The table lists the band gaps of 10 crystals that contain gallium, calculated with PBEsol in GPAW. The structures were relaxed beforehand with LDA. The mean atomic mass needs no calculation beyond the formula.

| crystal | mean atomic mass (u) | band gap (eV) |
|---|---|---|
| GaAlN2 (R3m) | 31 | 2.9 |
| Al2GaP3 (P3m1) | 36 | 1.4 |
| Y2AlGa2InN6 (P1) | 45 | 2.3 |
| Ga4AsN3 (Pmm2) | 49 | 0.0 |
| GaInCd3GeO8 (Cm) | 52 | 0.4 |
| KNa3Ga6 (I4mm) | 53 | 0.0 |
| Ga4AsP3 (Pmm2) | 56 | 1.3 |
| GaSiGe2 (P2) | 61 | 0.0 |
| LaGa3Pd (I-4m2) | 91 | 0.0 |
| GaSb (zinc blende) | 96 | 0.3 |

The 3 crystals that contain aluminium have a mean band gap of 2.2 eV, the others one of 0.3 eV. Mean atomic mass and band gap tend to move in opposite directions, a higher mean atomic mass mostly paired with a smaller band gap.

Ga4AsP3 and Ga4AsN3 run against this: Ga4AsP3 has the higher mean atomic mass (56 u against 49 u), yet its band gap is larger (1.3 eV against 0.0 eV). One more counterexample is given by GaSb and KNa3Ga6. The mean atomic mass of GaSb, 96 u, is higher than the 53 u of KNa3Ga6, yet the band gap of GaSb, 0.3 eV, is larger than the 0.0 eV of KNa3Ga6.

With PBEsol, calculated band gaps tend to fall short of measured ones.